Minimum direct gaps across a set of crystals of space group P4mm

For 9 crystals of space group P4mm, we calculated the minimum direct gaps with rSCAN, running VASP. Here is what came out. All geometries come from an earlier relaxation with PBEsol. The mean atomic mass is not a calculated result. It follows directly from the formula.

\begin{tabular}{lrr}
\hline
crystal & mean atomic mass (u) & minimum direct gap (eV) \\
\hline
HfPbO3 & 86.7 & 3.087 \\
Hf2SnPb3O9 & 82.8 & 3.091 \\
HfTiPb2O6 & 73.7 & 3.237 \\
Zr2SnPb3O9 & 71.1 & 3.046 \\
ZrTiPb2O6 & 64.9 & 3.301 \\
ZrTi2Pb3O9 & 63.5 & 2.345 \\
Sr2TiPbO6 & 52.6 & 1.842 \\
ZrTiSn2O6 & 47.3 & 2.693 \\
MoTeO6 & 39.9 & 1.836 \\
\hline
\end{tabular}

- At the top end of the minimum direct gap column is ZrTiPb2O6 (3.301 eV), and at the bottom end is MoTeO6 (1.836 eV).
- As a rough rule here, the larger the minimum direct gap, the higher the mean atomic mass.
- The trend does not hold for ZrTiPb2O6 compared with HfPbO3. With 3.301 eV against 3.087 eV, ZrTiPb2O6 has the larger minimum direct gap, but its mean atomic mass of 64.9 u is lower than that of HfPbO3, which is 86.7 u.
- The 3 crystals that contain hafnium have a mean minimum direct gap of 3.138 eV, compared with 2.510 eV for the rest.